**Effective electron mass and minimum direct gap across sheets that contain sulfur**

The table below lists the effective electron mass and minimum direct gap of 9 sheets that contain sulfur, all calculated with PBE+D3(BJ) in GPAW.

```
crystal	form	electron mass (mₑ)	minimum direct gap (eV)
Ga4SeS3	2 layers	0.191	1.824
GaInS2	single layer	0.223	2.121
WS2	single layer	0.317	1.926
PtS2	2 layers	0.367	1.187
HfS3	2 layers	0.427	1.121
SI2O6	2 layers	0.430	2.141
CdSnS2	2 layers	0.463	0.485
WMo2Se4S2	single layer	0.592	1.609
Ta2BiPS4O4	2 layers	0.657	2.043
```

Looking at the minimum direct gap, the values span from 0.485 eV for CdSnS2 to 2.141 eV for SI2O6. Knowing the minimum direct gap of a crystal here does not tell you much about its effective electron mass, since the two are not related in any obvious way. Although the minimum direct gap of GaInS2 (2.121 eV) is almost equal to that of SI2O6 (2.141 eV), the two crystals differ markedly in effective electron mass: 0.223 mₑ against 0.430 mₑ.